For 12 crystals that contain nickel, the mean nearest-neighbour distance and formation energy below were calculated with r2SCAN in VASP.

```
crystal             mean nearest-neighbour distance (Å)  formation energy (eV/atom)
CaNi4O8 (R-3m)                                     1.92                     -1.4005
Cs4CdNi3F12 (R-3m)                                 2.24                     -2.6459
CoNiSi3Ge (R3m)                                    2.31                     -0.3045
NiPtSi2 (Pm)                                       2.33                     -0.5785
NiPdSi2 (Pmn2_1)                                   2.34                     -0.4434
NiIr3Si8 (Pm-3m)                                   2.36                     -0.5117
CoNiGe4 (R-3m)                                     2.42                     -0.0976
NiSe (rock salt)                                   2.48                     -0.1974
TiNi2Sn (Heusler)                                  2.63                     -0.4440
Li4NiHg2Sn (R3m)                                   2.64                     -0.3350
NiCuPd4Sn2 (Pmmm)                                  2.70                     -0.3409
NiAuSn8 (C222)                                     2.72                     -0.0051
```

Where the mean nearest-neighbour distance is larger, the formation energy tends to be higher as well. Compare TiNi2Sn and CoNiSi3Ge: TiNi2Sn has the larger mean nearest-neighbour distance (2.63 Å, 2.31 Å), but the lower formation energy (-0.4440 eV/atom, -0.3045 eV/atom).